**Point defects in crystals that contain carbon: distance to the site's neighbours and change in volume per atom**

The following table covers 12 point defects in crystals that contain carbon. The distance to the site's neighbours and change in volume per atom given there were calculated in the chgnet package with CHGNet 0.3.0.

| crystal | crystal structure | defect | mean distance to neighbours (Å) | change in volume (%) |
|---|---|---|---|---|
| ZrVCN | P3m1 | 11.1% P | 2.40 | 2.6 |
| Ti2C | Fd-3m | 25% B | 2.20 | 2.4 |
| VGaC2 | Cm | 20% W | 2.05 | 1.8 |
| Si4GeSnC2 | Pm | Sb-doped, cell of 32 atoms | 2.22 | 1.5 |
| Ti2CN | R-3m | 25% Mo | 2.20 | 1.2 |
| NbSiC2 | P6_3mc | 12.5% Ga | 2.02 | 1.2 |
| SiC | zinc blende | 6.25% V | 1.96 | 0.8 |
| Nb4P3C | P3m1 | 5.56% S | 2.66 | 0.0 |
| NbGeC2 | P3m1 | 8.33% Ta | 2.09 | 0.0 |
| TaCrMoC3 | P3m1 | 11.1% V, +1% biaxial strain in the (0001) plane | 2.16 | -0.3 |
| TiSi2C3 | P6_3mc | 16.7% N | 1.96 | -0.3 |
| Zr2CS | P6_3/mmc | 12.5% N | 2.51 | -2.4 |

At 2.6 %, the change in volume per atom of ZrVCN with 11.1% P is the largest in the table. That of Zr2CS with 12.5% N, at -2.4 %, is the smallest. I see no clear relation between the distance to the site's neighbours and the change in volume per atom in this table.